For 11 mercury-doped crystals that contain phosphorus, maximum gap near the Fermi level, distance to the site's neighbours and change in volume per atom were computed with the unnamed plane-wave code at the r2SCAN level and are collected below.

| crystal | crystal structure | defect | max. gap near the Fermi level (eV) | mean distance to neighbours (Å) | change in volume (%) |
|---|---|---|---|---|---|
| BP | wurtzite | Hg-doped, cell of 72 atoms | 0.76 | 2.316 | 2.5 |
| AlGa2In3P6 | P31m | Hg-doped, cell of 36 atoms | 1.32 | 2.517 | −0.4 |
| GaAlP2 | P3m1 | Hg-doped, cell of 36 atoms | 1.67 | 2.517 | 1.0 |
| Al6GaP7 | Cm | Hg-doped, cell of 42 atoms | 1.77 | 2.521 | 0.9 |
| GaInP2 | Pmn2_1 | Hg-doped, cell of 32 atoms | 1.29 | 2.527 | 1.2 |
| GaInAsP | Cm | Hg-doped, cell of 36 atoms | 0.65 | 2.545 | −0.3 |
| AlIn3P4 | P-43m | Hg-doped, cell of 32 atoms | 1.38 | 2.549 | 1.3 |
| InP | wurtzite | Hg-doped, cell of 48 atoms | 1.02 | 2.553 | −0.1 |
| Al4As3P | Amm2 | Hg-doped, cell of 64 atoms | 1.57 | 2.586 | 0.6 |
| CdP2 | Pna2_1 | Hg-doped, cell of 24 atoms | 1.59 | 2.588 | −0.2 |
| Cu2AgPS4 | I-42m | Hg-doped, cell of 32 atoms | 1.13 | 2.660 | 3.9 |

Across the set, change in volume per atom spans −0.4 % (Hg-doped AlGa2In3P6) to 3.9 % (Hg-doped Cu2AgPS4). Within this table, maximum gap near the Fermi level gives little indication of change in volume per atom.